**Data on distance to the site's neighbours and maximum atomic spin moment for point defects in crystals that contain titanium**

Listed below are 15 point defects in crystals that contain titanium with their distance to the site's neighbours and maximum atomic spin moment, all calculated with r2SCAN in the unnamed code.

| crystal | crystal structure | defect | mean distance to neighbours (Å) | max. spin moment of an atom (μB) |
|---|---|---|---|---|
| Ti3SnO8 | Immm | 3.12% N | 2.052 | 0.653 |
| SrTiO3 | I4/mcm | Si-doped, cell of 40 atoms | 2.347 | 0.645 |
| TiSiC2 | P3m1 | N-doped, cell of 48 atoms | 1.953 | 0.104 |
| TiNiO3 | R-3 | N-doped, cell of 40 atoms | 1.975 | 1.654 |
| TiCrC2 | R-3m | Hf-doped, cell of 28 atoms | 2.212 | 1.813 |
| TiO2 | P4_2/mnm | P-doped, cell of 24 atoms | 2.389 | 0.399 |
| Ti | hcp | Cr-doped, cell of 36 atoms | 2.890 | 3.379 |
| TiS | WC type | Mn-doped, cell of 36 atoms | 2.517 | 3.830 |
| PbTiO3 | P4mm | C-doped, cell of 30 atoms | 2.024 | 0.914 |
| TiAlCu2 | Heusler | 12.5% V | 2.603 | 2.108 |
| Ti8C5 | R-3m | Mn-doped, cell of 26 atoms | 2.065 | 3.045 |
| ZrTiPb2O6 | P4mm | Al-doped, cell of 30 atoms | 1.809 | 0.271 |
| TiTa2O6 | C2/m | 4.17% N | 1.996 | 0.898 |
| ZrTiO4 | C2/m | Nb-doped, cell of 36 atoms | 1.966 | 0.242 |
| CaTiGeO5 | C2/c | Ga-doped, cell of 32 atoms | 1.832 | 0.284 |

Crystals with a larger maximum atomic spin moment mostly have a larger distance to the site's neighbours as well, though not without exceptions. Consider N-doped TiNiO3 and P-doped TiO2. Although the maximum atomic spin moment of N-doped TiNiO3 is larger (1.654 μB against 0.399 μB), its distance to the site's neighbours is smaller: 1.975 Å against 2.389 Å. The comparison of C-doped PbTiO3 with Si-doped SrTiO3 runs against the tendency too: maximum atomic spin moment is 0.914 μB for C-doped PbTiO3 and 0.645 μB for Si-doped SrTiO3, so C-doped PbTiO3 has the larger maximum atomic spin moment, but distance to the site's neighbours is 2.024 Å for C-doped PbTiO3 and 2.347 Å for Si-doped SrTiO3, which makes it smaller for C-doped PbTiO3. At 2.890 Å, the distance to the site's neighbours of Cr-doped Ti is the largest listed. Al-doped ZrTiPb2O6 sits at the other end with 1.809 Å.